This table gives maximum zone-centre phonon frequency without LO shift and elastic constant C13 for 15 crystals of space group P3m1, all values calculated with PBEsol in VASP.

| crystal | max. phonon at Γ, no LO shift (cm⁻¹) | C13 (GPa) |
|---|---|---|
| CoNiPt | 281.59 | 139.08 |
| TaNb2CN2 | 684.65 | 135.28 |
| AlGaCO | 656.61 | 95.42 |
| CaZn3O4 | 588.59 | 91.07 |
| LaYS3 | 288.23 | 55.65 |
| LuCuS2 | 348.69 | 54.17 |
| In3NiAg | 205.30 | 49.50 |
| MgZnCd4S6 | 373.79 | 45.89 |
| Al4Ga2As5P | 431.54 | 35.21 |
| B2SbAs | 670.74 | 29.72 |
| BaSrCdAs2 | 163.38 | 29.21 |
| ZnSiAsP | 507.21 | 28.89 |
| ZnPbAsP | 289.03 | 25.72 |
| Al2GaBi3 | 290.70 | 24.40 |
| SrCdSnH2 | 1293.99 | 21.56 |

The maximum zone-centre phonon frequency without LO shift ranges from 163.38 cm⁻¹ for BaSrCdAs2 to 1293.99 cm⁻¹ for SrCdSnH2. Elastic constant C13 and maximum zone-centre phonon frequency without LO shift are not clearly related in these crystals. The elastic constant C13 of B2SbAs (29.72 GPa) is close to that of BaSrCdAs2 (29.21 GPa), while the maximum zone-centre phonon frequency without LO shift is 670.74 cm⁻¹ and 163.38 cm⁻¹ respectively.